Here we look at 6 point defects in crystals that contain bismuth. For each one, the table gives the outward shift of the neighbours, maximum shift of a host atom and defect formation energy, calculated with PBE using VASP.

| crystal | crystal structure | defect | mean outward shift of neighbours (Å) | max. shift of a host atom (Å) | defect formation energy (eV) |
|---|---|---|---|---|---|
| RbTl2Bi | I4/mmm | Tl vacancy, −0.8% biaxial strain in the (001) plane, cell of 31 atoms | -0.150 | 0.43 | 0.2 |
| YRuBi | half-Heusler | Bi vacancy, cell of 23 atoms | 0.181 | 0.28 | 2.9 |
| Bi3SbTe6 | – | Te vacancy (site 5 of 6), sheet, cell of 19 atoms | -0.069 | 0.21 | 1.3 |
| BiSbSe3 | – | Se vacancy (next to 2 Bi and 1 Sb), sheet, cell of 19 atoms | -0.070 | 0.16 | 1.4 |
| BiSbTe3 | – | Bi-on-Te antisite (next to 3 Bi and 3 Sb), sheet, cell of 20 atoms | -0.018 | 0.09 | 1.4 |
| Zr4Co4BiSb3 | P-43m | Zr vacancy (site 1 of 2), cell of 23 atoms | 0.013 | 0.08 | 3.9 |

As a general tendency, the outward shift of the neighbours is larger where the defect formation energy is higher. The trend is not followed by the Se vacancy in BiSbSe3 and the Te vacancy in Bi3SbTe6. The defect formation energy of the Se vacancy in BiSbSe3 is higher (1.4 eV, against 1.3 eV for the Te vacancy in Bi3SbTe6), while the outward shift of the neighbours of the Se vacancy in BiSbSe3, at -0.070 Å, is smaller than the -0.069 Å of the Te vacancy in Bi3SbTe6. Of all the crystals in the table, the Bi vacancy in YRuBi has the largest outward shift of the neighbours, 0.181 Å, and the Tl vacancy in RbTl2Bi has the smallest, -0.150 Å.

The defects are neutral. Their energies assume that atoms are exchanged with the pure elements.